## Point defects in crystals that contain oxygen: calculated maximum gap near the Fermi level and maximum atomic spin moment

Listed here are 14 point defects in crystals that contain oxygen together with their maximum gap near the Fermi level and maximum atomic spin moment, as calculated in VASP 6.6.1 at the SCAN level. These calculations start from structures that had already been relaxed with PBE.

| crystal | crystal structure | defect | max. gap near the Fermi level (eV) | max. spin moment of an atom (μB) |
|---|---|---|---|---|
| Sc2FeBiO6 | R3 | Bi-on-Sc antisite (site 1 of 2), cell of 40 atoms | 1.433 | 4.1 |
| NaCrO2 | C2/m | Sr-doped, cell of 32 atoms | 2.587 | 2.9 |
| CoCO3 | R-3c | Ni-doped, cell of 40 atoms | 1.842 | 2.7 |
| BaPbS2O8 | Pmc2_1 | S vacancy (site 2 of 2), cell of 23 atoms | 1.770 | 0.8 |
| LiNbO3 | R3c | Li-on-Nb antisite, cell of 40 atoms | 1.998 | 0.8 |
| ZnCoO3 | R-3 | O interstitial, cell of 41 atoms | 1.016 | 0.7 |
| Na2CuAgO4 | P-1 | N-doped, cell of 24 atoms | 0.942 | 0.7 |
| Li2TaSbO6 | R-3 | Ta vacancy, cell of 39 atoms | 2.462 | 0.6 |
| GaInO3 | R-3 | In vacancy, cell of 39 atoms | 1.527 | 0.6 |
| Mg2GeO4 | P-3m1 | N-doped, cell of 28 atoms | 2.721 | 0.5 |
| AlBO3 | R-3c | Ge-doped, cell of 40 atoms | 3.427 | 0.4 |
| LiYO2 | P2_1/c | Li-on-Y antisite, cell of 32 atoms | 4.471 | 0.4 |
| Si2N2O | Cmc2_1 | Ge-doped, cell of 40 atoms | 2.708 | 0.4 |
| MgO | zinc blende | Li-doped, cell of 32 atoms | 3.958 | 0.2 |

The largest maximum gap near the Fermi level here belongs to the Li-on-Y antisite in LiYO2 (4.471 eV), and the smallest to N-doped Na2CuAgO4 (0.942 eV). There is a broad tendency for the maximum atomic spin moment to fall as the maximum gap near the Fermi level rises, with some exceptions. The tendency does not hold for Sr-doped NaCrO2 and the In vacancy in GaInO3. Although Sr-doped NaCrO2 has a larger maximum gap near the Fermi level (2.587 eV, against 1.527 eV for the In vacancy in GaInO3), its maximum atomic spin moment of 2.9 μB is larger than the 0.6 μB of the In vacancy in GaInO3.